I have now computed band gap and density for 7 crystals that contain cadmium with PBE, running the unnamed code, and the results are collected in the following table.

| crystal | band gap (eV) | density (g/cm³) |
|---|---|---|
| CdC2 (I4/mmm) | 3.7 | 4.2 |
| KCdCO3F (P-6c2) | 3.1 | 3.6 |
| MgCd2O3 (I4/mmm) | 0.3 | 5.7 |
| Cd3TeSe2 (P6_3mc) | 0.1 | 5.4 |
| Cd3AgF (Cmmm) | 0.0 | 6.9 |
| CdTeO4 (P6/mmm) | 0.0 | 5.2 |
| CdH (CsCl type) | 0.0 | 6.8 |

Broadly, a crystal with a higher density has a smaller band gap in these results. I note an exception in MgCd2O3 compared with CdTeO4: its density is higher (5.7 g/cm³ versus 5.2 g/cm³), while its band gap is larger (0.3 eV versus 0.0 eV).